For 9 sulfur-doped crystals that contain phosphorus, the density of states near the Fermi level and substitution energy were calculated with PBEsol using VASP 6.6.1, and the results are given in the table.

| crystal | crystal structure | defect | DOS within 0.4 eV of the Fermi level (states/eV per atom) | substitution energy (eV) |
|---|---|---|---|---|
| Ga2PN | P3m1 | S-doped, cell of 36 atoms | 0.1 | −0.73 |
| In2PN | R3m | S-doped, cell of 28 atoms | 0.1 | −1.93 |
| In3AsPN | P3m1 | S-doped, cell of 24 atoms | 0.1 | −0.78 |
| K4PCl | R-3m | S-doped, cell of 24 atoms | 0.1 | −2.24 |
| Ca2SnPCl3 | P4/mmm | S-doped, cell of 28 atoms | 0.2 | −0.99 |
| InPd5P | P4/mmm | S-doped, cell of 28 atoms | 0.3 | 1.30 |
| MoP | WC type | S-doped, cell of 36 atoms | 0.4 | 0.47 |
| BaIr2P2 | I4/mmm | S-doped, cell of 25 atoms | 0.5 | 0.91 |
| ZrRuP | Pnma | S-doped, cell of 24 atoms | 0.5 | 0.62 |

- Values of the substitution energy range from −2.24 eV for S-doped K4PCl to 1.30 eV for S-doped InPd5P.
- A broad positive relation between substitution energy and density of states near the Fermi level is seen: the crystals with a higher substitution energy mostly show a higher density of states near the Fermi level.
- Counter to the trend, S-doped Ga2PN shows a density of states near the Fermi level of 0.1 states/eV per atom, which is lower than the 0.2 states/eV per atom found for S-doped Ca2SnPCl3, even though S-doped Ga2PN has the higher substitution energy (−0.73 eV against −0.99 eV).
- When the table is divided into the 3 crystals that contain nitrogen and the others, mean substitution energies of −1.15 eV and 0.01 eV are found, respectively.